## Point defects in crystals that contain tungsten and their maximum shift of a host atom and outward shift of the neighbours

Here are 11 point defects in crystals that contain tungsten. The columns show maximum shift of a host atom and outward shift of the neighbours. These are calculated values. The method is PET-OMat-S+D3(BJ), and the program is UPET 0.3.1.

```
crystal    crystal structure                                                     defect  max. shift of a host atom (Å)  mean outward shift of neighbours (Å)
W3SeS5                     –  W vacancy (next to 4 S and 2 Se), sheet, cell of 26 atoms                          0.074                                 -0.03
WSe2                P6_3/mmc                               Se vacancy, cell of 23 atoms                          0.063                                 -0.06
WMoSe4                 P-3m1                 Se vacancy (site 2 of 4), cell of 35 atoms                          0.072                                 -0.06
WMoO4                  P-6m2                         Mo-on-W antisite, cell of 24 atoms                          0.021                                  0.00
WMoTe2S2              Pmn2_1                         Te-on-W antisite, cell of 24 atoms                          0.591                                  0.17
W2Mo2Se7S               P3m1                 Se vacancy (site 4 of 7), cell of 35 atoms                          0.070                                 -0.06
WMoSeS3                 P3m1                  S vacancy (site 6 of 6), cell of 35 atoms                          0.050                                 -0.02
WMo3Se2S6              P-6m2           S-on-Mo antisite (site 2 of 2), cell of 36 atoms                          0.088                                  0.06
WMoSe2S2                P3m1                 S vacancy (next to 3 Mo), cell of 23 atoms                          0.078                                 -0.01
WMoSe3S                 P3m1                         S-on-Mo antisite, cell of 24 atoms                          0.098                                  0.07
W3MoSe8                P-6m2           Se-on-W antisite (site 1 of 2), cell of 36 atoms                          0.153                                  0.12
```

- Compare the maximum shift of a host atom with the outward shift of the neighbours. Crystals with a larger maximum shift of a host atom mostly have a larger outward shift of the neighbours too. This is a tendency, not a rule.
- The Se vacancy in WMoSe4 and the Mo-on-W antisite in WMoO4 break this trend. The Se vacancy in WMoSe4 has the larger maximum shift of a host atom of the two, 0.072 Å against 0.021 Å. Yet its outward shift of the neighbours is smaller: -0.06 Å against 0.00 Å.
- The same kind of exception appears with the Se vacancy in W2Mo2Se7S and the S vacancy in WMoSeS3. The Se vacancy in W2Mo2Se7S has the larger maximum shift of a host atom of the two. It has 0.070 Å, and the S vacancy in WMoSeS3 has 0.050 Å. The outward shift of the neighbours of the Se vacancy in W2Mo2Se7S is nonetheless smaller. The Se vacancy in W2Mo2Se7S has -0.06 Å, and the S vacancy in WMoSeS3 has -0.02 Å.